# Calculated lattice parameter a, effective hole mass, effective electron mass and minimum direct gap: crystals of space group R3

Each row is one of 12 crystals of space group R3, with its lattice parameter a, effective hole mass, effective electron mass and minimum direct gap as calculated with r2SCAN+rVV10 in the unnamed plane-wave code.

\begin{tabular}{lrrrr}
\hline
crystal & a (Å) & hole mass (mₑ) & electron mass (mₑ) & minimum direct gap (eV) \\
\hline
Mo3Te5Se & 6.133 & 0.658 & 2.0 & 0.5 \\
AlGa5As6 & 6.896 & 0.176 & 0.1 & 1.1 \\
ZnIn2SnO6 & 5.387 & 2.021 & 0.2 & 1.9 \\
Li2NbBiO6 & 5.326 & 2.059 & 0.7 & 2.1 \\
TiZn2PbO6 & 5.250 & 2.428 & 0.4 & 2.2 \\
AlIn3O6 & 5.317 & 2.676 & 0.2 & 2.6 \\
Zn2GeSnO6 & 5.137 & 2.204 & 0.2 & 2.7 \\
AlGa5N6 & 5.478 & 0.497 & 0.2 & 2.8 \\
MgZnSn2O6 & 5.269 & 2.050 & 0.3 & 2.8 \\
ScAl2BiO6 & 5.215 & 1.506 & 0.6 & 3.5 \\
NaLiTaNbO6 & 5.317 & 2.351 & 1.2 & 3.8 \\
LaAl2GaO6 & 5.167 & 2.071 & 0.4 & 4.8 \\
\hline
\end{tabular}

Of all the crystals here, AlGa5As6 gives the largest lattice parameter a, 6.896 Å, and Zn2GeSnO6 the smallest lattice parameter a, 5.137 Å. As a rough rule in this table, a larger lattice parameter a goes along with a smaller minimum direct gap, with some exceptions. One exception is NaLiTaNbO6 against Zn2GeSnO6: NaLiTaNbO6 has the larger lattice parameter a (5.317 Å against 5.137 Å), yet its minimum direct gap is larger, 3.8 eV against 2.7 eV. The 9 crystals that contain oxygen have a mean lattice parameter a of 5.265 Å, and the rest a mean of 6.169 Å.